Table: change in volume per atom and distance to the site's neighbours of point defects in crystals that contain gallium

The table below gives the change in volume per atom and distance to the site's neighbours of 9 point defects in crystals that contain gallium, all calculated with LDA in GPAW 26.7.0.

\begin{tabular}{lrrrr}
\hline
crystal & crystal structure & defect & change in volume (\%) & mean distance to neighbours (Å) \\
\hline
Ga2Mo2C & P6\_3/mmc & 25\% V & -2.43 & 2.00 \\
Ga2AsP & P-4m2 & 25\% Si, +1\% biaxial strain in the (001) plane & -3.65 & 2.30 \\
AlGaIn4As6 & P3m1 & Si-doped, cell of 36 atoms & -0.95 & 2.39 \\
GaAlAs2 & Cm & 25\% Si & -0.43 & 2.40 \\
Ga2TeSe & P6\_3mc & As-doped, cell of 32 atoms & -1.50 & 2.43 \\
Ga3InAs2P2 & R3m & Se-doped, cell of 32 atoms & 1.84 & 2.60 \\
Ga2InSb3 & I-4m2 & Al-doped, cell of 30 atoms & -1.17 & 2.64 \\
GaInSb2 & R3m & 25\% Sn & 1.59 & 2.82 \\
GaIn3P4 & P-43m & 25\% Te & 10.82 & 2.82 \\
\hline
\end{tabular}

On the whole, crystals with a larger distance to the site's neighbours also have a larger change in volume per atom, though not without exceptions. As-doped Ga2TeSe has a larger distance to the site's neighbours than Si-doped AlGaIn4As6 (2.43 Å against 2.39 Å), but its change in volume per atom, -1.50 %, is smaller than that of Si-doped AlGaIn4As6, -0.95 %.

Of all the crystals here, GaIn3P4 with 25% Te has the largest change in volume per atom (10.82 %) and Ga2AsP with 25% Si the smallest (-3.65 %). If you take the 5 crystals that contain indium, their mean change in volume per atom comes to 2.43 %, against -2.00 % for the remainder.